Using GPAW 26.7.0 at the r2SCAN level, we have calculated the longitudinal speed of sound and formation energy of 6 crystals of two elements, and the table below sets them side by side.

```
crystal    structure  longitudinal speed of sound (km/s)  formation energy (eV/atom)
YSe      zinc blende                               3.932                       −1.61
AlRh       CsCl type                               6.543                       −1.15
TiSi            Cmmm                               6.995                       −0.53
Mg3Sn     Cu3Au type                               4.930                       −0.14
GeSn            Pmma                               4.231                        0.07
WSe3       ReO3 type                               4.651                        0.21
```

The longitudinal speed of sound is highest for TiSi, where it reaches 6.995 km/s, and lowest for YSe, where it comes to 3.932 km/s. Comparing the formation energy with the longitudinal speed of sound, we find no clear pattern connecting the two for these crystals.